## Computed electron affinity, ionisation energy, minimum direct gap and surface energy for a set of films with (100) faces

Listed below are 10 films with (100) faces together with their electron affinity, ionisation energy, minimum direct gap and surface energy, as calculated with PBE in GPAW.

```
crystal         crystal structure    film  electron affinity (eV)  ionisation energy (eV)  minimum direct gap (eV)  surface energy (J/m²)
AlPO4(100)                    I-4   5.1 Å                   2.726                   8.387                     5.67                    0.5
NaLiC2(100)                  Imm2   6.1 Å                   1.654                   5.021                     3.41                    0.3
MgSiO3(100)                  C2/m  15.6 Å                   3.371                   6.558                     3.21                    0.9
K4NaCl5(100)                 C2/m   6.4 Å                   1.953                   4.970                     3.02                    0.4
SrTiO3(100)                I4/mcm   8.3 Å                   3.678                   6.076                     2.40                    0.9
CaPbO2(100)                  Pmma   4.9 Å                   1.619                   3.678                     2.06                    0.3
Al2GaAs2P(100)              I-4m2   8.0 Å                   4.026                   5.186                     1.64                    0.7
SrBiBrO2(100)                Cmcm   8.8 Å                   4.374                   5.715                     1.34                    0.8
Ga2InAs3(100)               I-4m2   4.2 Å                   3.927                   5.093                     1.17                    0.4
Al2SbAs(100)                P-4m2  14.8 Å                   4.340                   4.877                     1.08                    0.6
```

There is a general tendency for the surface energy to be higher where the ionisation energy is higher. One exception is AlPO4(100): its ionisation energy of 8.387 eV is higher than that of SrBiBrO2(100) (5.715 eV), but its surface energy, 0.5 J/m², is lower than the 0.8 J/m² of SrBiBrO2(100).